### Maximum zone-centre phonon frequency without LO shift, band gap and volume per atom for crystals of space group Fm-3m

The table below lists the maximum zone-centre phonon frequency without LO shift, band gap and volume per atom of 11 crystals of space group Fm-3m, calculated at the WC level with SIESTA. These results say nothing about whether every crystal listed can be synthesised. Some are known only from calculation.

| crystal | max. phonon at Γ, no LO shift (cm⁻¹) | band gap (eV) | volume per atom (Å³) |
|---|---|---|---|
| Cs2SnI6 | 163 | 0.00 | 40.9 |
| Cs2LiSbI6 | 234 | 1.61 | 40.0 |
| Na2PdI6 | 210 | 0.00 | 35.4 |
| Cs2LiInCl6 | 276 | 2.59 | 27.2 |
| BaSrPb2O6 | 671 | 0.00 | 15.9 |
| Ba2TiPbO6 | 740 | 1.24 | 14.1 |
| Sr2TiPbO6 | 803 | 1.62 | 13.5 |
| Ca2TiPbO6 | 845 | 1.85 | 13.1 |
| TiCu3 | 280 | 0.00 | 12.4 |
| HgGeH6 | 1476 | 0.00 | 12.1 |
| Ba2TiSiO6 | 709 | 2.30 | 11.7 |

- The maximum zone-centre phonon frequency without LO shift and the band gap do not appear to be related in any consistent way here.
- Going down the group, with only one element changing, the band gap falls at each step: Ca2TiPbO6 1.85 eV, Sr2TiPbO6 1.62 eV, Ba2TiPbO6 1.24 eV.
- The maximum zone-centre phonon frequency without LO shift hardly differs between Cs2LiInCl6 and TiCu3 (276 cm⁻¹, 280 cm⁻¹), whereas the band gap does (2.59 eV, 0.00 eV).